The 14 crystals with the spinel structure in the following table were each treated with PBE+U in VASP 6.6.1, and the table shows the calculated maximum atomic spin moment, lattice parameter a and formation energy.

| crystal | max. spin moment of an atom (μB) | a (Å) | formation energy (eV/atom) |
|---|---|---|---|
| ZnCo2O4 | 0.00 | 8.152 | −1.53 |
| GaNi2O4 | 1.64 | 8.326 | −1.55 |
| CdCo2O4 | 0.00 | 8.442 | −1.35 |
| ZnFe2O4 | 4.30 | 8.539 | −1.75 |
| Fe2CoO4 | 4.28 | 8.516 | −1.63 |
| MnAl2O4 | 4.57 | 8.300 | −3.05 |
| Mn2GaO4 | 4.37 | 8.621 | −2.06 |
| CrPd2O4 | 3.46 | 8.803 | −0.98 |
| Ga2CoO4 | 2.71 | 8.462 | −2.02 |
| AlNi2O4 | 1.64 | 8.213 | −1.93 |
| In2CoO4 | 2.72 | 9.052 | −1.76 |
| Ni2CuO4 | 1.47 | 8.282 | −0.99 |
| BeNi2O4 | 1.44 | 7.900 | −1.51 |
| BeCo2O4 | 0.00 | 7.730 | −1.82 |

- If the crystals are compared in pairs, the one with the larger lattice parameter a usually also has the larger maximum atomic spin moment.
- In2CoO4 and MnAl2O4 go against this tendency. The lattice parameter a is larger for In2CoO4 (9.052 Å) than for MnAl2O4 (8.300 Å), whereas the maximum atomic spin moment of In2CoO4, 2.72 μB, is smaller than that of MnAl2O4, 4.57 μB.
- Compare CdCo2O4 and Ga2CoO4. Their lattice parameters a are close, 8.442 Å and 8.462 Å, yet their maximum atomic spin moments are not: 0.00 μB for CdCo2O4 against 2.71 μB for Ga2CoO4.